This exercise uses calculated data for 6 crystals of space group C2/m that contain selenium. The table gives bulk modulus and formation energy, obtained with PBE in VASP. The calculations do not produce the mean atomic mass. That value is fixed by the composition of each crystal.

| crystal | bulk modulus (GPa) | mean atomic mass (u) | formation energy (eV/atom) |
|---|---|---|---|
| Mg4ZnSe5 | 63 | 56 | -1.062 |
| Mg3Sn2PbSe6 | 54 | 83 | -0.813 |
| Mg3SnPb2Se6 | 54 | 90 | -0.839 |
| Pb6SeS5 | 52 | 124 | -0.544 |
| Pb5Te4Se | 40 | 163 | -0.438 |
| LiPSe2 | 18 | 49 | -0.499 |

Compare any two crystals in the table. In most cases, the one with the higher formation energy has the lower bulk modulus. Pb5Te4Se and LiPSe2 run against this tendency. Although Pb5Te4Se has the higher formation energy (-0.438 eV/atom, compared with -0.499 eV/atom for LiPSe2), its bulk modulus of 40 GPa is higher than the 18 GPa of LiPSe2. The bulk modulus ranges from 18 GPa for LiPSe2 to 63 GPa for Mg4ZnSe5. So Mg4ZnSe5 has the highest value, and LiPSe2 has the lowest. Consider only the 3 crystals that contain magnesium. Their mean bulk modulus comes to 57 GPa. The remaining crystals give a mean of 37 GPa.